Volume per atom and density across crystals of space group Pm-3m

The rows hold 18 crystals of space group Pm-3m. Their volume per atom and density are calculated values, obtained with r2SCAN in the unnamed code. The mean atomic mass is not a calculated result. It follows from the formula.

| crystal | volume per atom (Å³) | mean atomic mass (u) | density (g/cm³) |
|---|---|---|---|
| W | 18.1 | 183.84 | 16.9 |
| Ta4C3 | 12.4 | 108.55 | 14.6 |
| ScPt3Sb | 23.1 | 150.39 | 10.8 |
| Lu | 32.0 | 174.97 | 9.1 |
| Ni | 12.2 | 58.69 | 8.0 |
| Nb | 19.9 | 92.91 | 7.7 |
| Sn | 28.5 | 118.71 | 6.9 |
| In | 28.1 | 114.82 | 6.8 |
| Te | 32.4 | 127.60 | 6.5 |
| Se | 22.4 | 78.97 | 5.8 |
| Ba | 60.1 | 137.33 | 3.8 |
| P | 14.5 | 30.97 | 3.6 |
| C | 5.6 | 12.01 | 3.6 |
| B6As | 10.2 | 19.97 | 3.2 |
| Na3TeH | 21.0 | 39.52 | 3.1 |
| Cs4Zn | 91.3 | 119.40 | 2.2 |
| Na3SBr | 28.4 | 36.19 | 2.1 |
| Be | 10.2 | 9.01 | 1.5 |

Crystals with a higher density tend to have a higher mean atomic mass. Ni breaks the tendency. With 8.0 g/cm³, its density is higher than the 3.8 g/cm³ of Ba. Its mean atomic mass of 58.69 u is lower than the 137.33 u of Ba. Ba has heavier atoms than Ni and is still less dense. The larger volume per atom of Ba accounts for this: 60.1 Å³ against 12.2 Å³. No crystal in the table exceeds W in density, at 16.9 g/cm³. None falls below Be, at 1.5 g/cm³.